### Point defects in crystals that contain silicon: gap between filled and empty levels, maximum atomic spin moment and distance to the site's neighbours

Calculations with PBEsol in VASP 6.6.1 gave the gap between filled and empty levels, maximum atomic spin moment and distance to the site's neighbours of the 8 point defects in crystals that contain silicon listed here.

```
crystal   crystal structure                      defect  gap between filled and empty levels (eV)  max. spin moment of an atom (μB)  mean distance to neighbours (Å)
Si3Ge3N8               R-3m  Ga-doped, cell of 28 atoms                                      0.00                             0.086                             2.01
TiSiC2                 P3m1  Nb-doped, cell of 48 atoms                                      0.00                             0.067                             2.03
Si3SnO8                  C2  Ga-doped, cell of 24 atoms                                      0.00                             0.129                             1.82
SnSiO4                 P2_1  Ga-doped, cell of 24 atoms                                      0.00                             0.120                             2.08
Si                  diamond   F-doped, cell of 32 atoms                                      0.00                             0.188                             2.49
SiO2               P4_12_12                     12.5% B                                      0.14                             0.191                             1.45
Zr3SiO8                Cmmm  Nb-doped, cell of 24 atoms                                      0.31                             0.656                             2.06
Tl2SiF6               Fm-3m  Hg-doped, cell of 36 atoms                                      0.38                             0.519                             2.95
```

Nb-doped Zr3SiO8 had the largest maximum atomic spin moment in the table (0.656 μB), and Nb-doped TiSiC2 had the smallest maximum atomic spin moment (0.067 μB). A larger gap between filled and empty levels generally went together with a larger maximum atomic spin moment. Against this tendency, the maximum atomic spin moment of Hg-doped Tl2SiF6 (0.519 μB) was smaller than that of Nb-doped Zr3SiO8 (0.656 μB), even though its gap between filled and empty levels was larger (0.38 eV against 0.31 eV).